Below are the defect formation energy and maximum shift of a host atom for 16 hydrogen interstitials in crystals that contain tin. All values were calculated with PET-MAD-S 1.6 using UPET 0.3.1.

```json
[
  {"crystal": "Cd6SnO8", "crystal structure": "Fm-3m", "defect": "H interstitial, cell of 31 atoms", "defect formation energy (eV)": -0.39, "max. shift of a host atom (Å)": 0.40},
  {"crystal": "WSn3S8", "crystal structure": "R-3m", "defect": "H interstitial, cell of 25 atoms", "defect formation energy (eV)": 0.21, "max. shift of a host atom (Å)": 0.26},
  {"crystal": "Ag4SnBi", "crystal structure": "F-43m", "defect": "H interstitial, cell of 25 atoms", "defect formation energy (eV)": 0.39, "max. shift of a host atom (Å)": 0.41},
  {"crystal": "MgSnAs2", "crystal structure": "R3m", "defect": "H interstitial, cell of 29 atoms", "defect formation energy (eV)": 0.40, "max. shift of a host atom (Å)": 0.24},
  {"crystal": "HfSn3O8", "crystal structure": "Cmmm", "defect": "H interstitial, cell of 25 atoms", "defect formation energy (eV)": 0.41, "max. shift of a host atom (Å)": 0.29},
  {"crystal": "Mo6SnS8", "crystal structure": "R-3", "defect": "H interstitial, cell of 31 atoms", "defect formation energy (eV)": 0.44, "max. shift of a host atom (Å)": 0.50},
  {"crystal": "Pt2Sn3", "crystal structure": "P6_3/mmc", "defect": "H interstitial, cell of 31 atoms", "defect formation energy (eV)": 0.84, "max. shift of a host atom (Å)": 0.24},
  {"crystal": "CdAuSn2", "crystal structure": "P-3m1", "defect": "H interstitial, cell of 37 atoms", "defect formation energy (eV)": 0.87, "max. shift of a host atom (Å)": 0.24},
  {"crystal": "Cu3Sn", "crystal structure": "P6_3/mmc", "defect": "H interstitial, cell of 25 atoms", "defect formation energy (eV)": 0.88, "max. shift of a host atom (Å)": 0.13},
  {"crystal": "Ge3Sn", "crystal structure": "R3m", "defect": "H interstitial, cell of 29 atoms", "defect formation energy (eV)": 0.88, "max. shift of a host atom (Å)": 0.44},
  {"crystal": "SiGeSn2", "crystal structure": "P3m1", "defect": "H interstitial, −0.75% biaxial strain in the (0001) plane, cell of 37 atoms", "defect formation energy (eV)": 0.89, "max. shift of a host atom (Å)": 0.48},
  {"crystal": "SiSn", "crystal structure": "Cm", "defect": "H interstitial, cell of 33 atoms", "defect formation energy (eV)": 1.17, "max. shift of a host atom (Å)": 0.68},
  {"crystal": "Si4GeSn2C5", "crystal structure": "P3m1", "defect": "H interstitial, cell of 37 atoms", "defect formation energy (eV)": 1.20, "max. shift of a host atom (Å)": 0.16},
  {"crystal": "Si4SnC5", "crystal structure": "P3m1", "defect": "H interstitial, cell of 41 atoms", "defect formation energy (eV)": 1.25, "max. shift of a host atom (Å)": 0.16},
  {"crystal": "Si7Sn", "crystal structure": "R3m", "defect": "H interstitial, cell of 33 atoms", "defect formation energy (eV)": 1.28, "max. shift of a host atom (Å)": 0.26},
  {"crystal": "Si5Ge7Sn2", "crystal structure": "Imm2", "defect": "H interstitial, cell of 29 atoms", "defect formation energy (eV)": 1.53, "max. shift of a host atom (Å)": 0.28}
]
```

Comparing the defect formation energy with the maximum shift of a host atom does not reveal any clear pattern here. The H interstitial in Si5Ge7Sn2 has the highest defect formation energy in the table, 1.53 eV, and the H interstitial in Cd6SnO8 the lowest, -0.39 eV. A mean defect formation energy of 1.22 eV is found for the 6 crystals that contain silicon, and one of 0.49 eV for the others. The defect formation energy of the H interstitial in Cu3Sn (0.88 eV) is close to that of the H interstitial in SiGeSn2 (0.89 eV). Their maximum shift of a host atom, however, differs clearly: 0.13 Å for the H interstitial in Cu3Sn, 0.48 Å for the H interstitial in SiGeSn2.

For the defect energies, atoms are taken from or given to the pure elements, and the defects carry no charge.